### Lattice parameter c and electronic permittivity in crystals of space group Pbcn

For 7 crystals of space group Pbcn, the lattice parameter c and electronic permittivity given below were calculated with PBEsol, using the unnamed code.

| crystal | c (Å) | electronic relative permittivity |
|---|---|---|
| ZrO2 | 5.19 | 5.165 |
| GeO2 | 4.79 | 4.590 |
| HfO2 | 5.20 | 4.792 |
| NbAlO4 | 4.76 | 5.523 |
| SiO2 | 4.50 | 3.553 |
| MgH2 | 4.90 | 4.296 |
| TiO2 | 4.88 | 7.440 |

The highest and lowest values of the electronic permittivity are those of TiO2 (7.440) and SiO2 (3.553). In this table the electronic permittivity and the lattice parameter c show no clear relation. The series TiO2 7.440, ZrO2 5.165, HfO2 4.792 replaces one element by heavier members of its group, and the electronic permittivity drops at each step.